For 18 crystals that contain calcium, the table gives the band gaps. These are calculated values, obtained with GLLB-SC in GPAW. The geometries used here come from an earlier relaxation with PBE, not with the method that produced the tabulated values. The mean atomic mass is not a calculated result. It follows directly from the chemical formula.

| crystal | band gap (eV) | mean atomic mass (u) |
|---|---|---|
| CaCd2As2 (P-3m1) | 0.8 | 82.9 |
| CaBi2O4 (spinel) | 3.7 | 74.6 |
| CaZrO3 (cubic perovskite) | 6.4 | 35.9 |
| CaZnCdTe3 (P3m1) | 1.5 | 100.1 |
| CaPbSe2 (P4/mmm) | 1.4 | 101.3 |
| CaCN2 (R-3m) | 6.6 | 20.0 |
| CaCu2O2 (I4_1/amd) | 3.1 | 39.8 |
| SrCaH4 (Pmn2_1) | 5.9 | 22.0 |
| CaTiO3 (Amm2) | 4.4 | 27.2 |
| SrCa3Hg2Sn2 (P-4m2) | 0.6 | 105.8 |
| CaCdHg6S8 (P-42m) | 0.9 | 100.8 |
| CaZnCd2O4 (Pm) | 2.3 | 49.3 |
| Ca2Mg4Bi3As (Cm) | 1.4 | 87.9 |
| CaS (rock salt) | 4.7 | 36.1 |
| CaCdF4 (R-3m) | 7.8 | 38.1 |
| SrCaLi8B4O12 (P2/m) | 8.4 | 16.1 |
| Ca3Sc2N4 (C2/c) | 4.5 | 29.6 |
| CaSn2PbO6 (P4/mmm) | 3.4 | 58.1 |

By and large, the mean atomic mass and the band gap move in opposite directions here: where the mean atomic mass is higher, the band gap is usually smaller. Compare CaCdF4 with CaTiO3. The mean atomic mass is 38.1 u for CaCdF4 and 27.2 u for CaTiO3, so CaCdF4 has the higher mean atomic mass. Even so, its band gap is larger: 7.8 eV against 4.4 eV.

Whether a crystal in this list can be made is a separate question that such calculations do not answer, and some exist only on paper.